Calculated values of mean nearest-neighbour distance and birefringence for 11 crystals that contain fluorine are given below. All runs used PBE in the unnamed code.

```
crystal                    mean nearest-neighbour distance (Å)  birefringence, extraordinary less ordinary index
K2SiF6 (Fm-3m)                                           1.991                                            0.0000
MgF2 (P4_2/mnm)                                          2.017                                            0.0134
Cs2SiF6 (Fm-3m)                                          2.063                                            0.0000
ScF3 (ReO3 type)                                         2.032                                            0.0000
SrPb2F6 (I4/mmm)                                         2.356                                           -0.0475
K2PtF6 (P-3m1)                                           2.187                                           -0.0419
CaCd3F8 (Pm-3m)                                          2.376                                            0.0000
CsBe2BO3F2 (R32)                                         1.639                                           -0.0671
CaLiF3 (cubic perovskite)                                2.036                                            0.0000
CsTlSnF6 (P3m1)                                          2.212                                           -0.0664
CdF2 (P4_2/mnm)                                          2.257                                            0.0443
```

Comparing the mean nearest-neighbour distance with the birefringence gave no clear pattern for this set. The birefringence ranged from -0.0671 for CsBe2BO3F2 up to 0.0443 for CdF2. The birefringence of SrPb2F6 (-0.0475) differed clearly from that of CaCd3F8 (0.0000), even though their mean nearest-neighbour distance was nearly equal (2.356 Å and 2.376 Å). Averaged over the 3 crystals that contain caesium, the birefringence was -0.0445, against -0.0040 for the rest.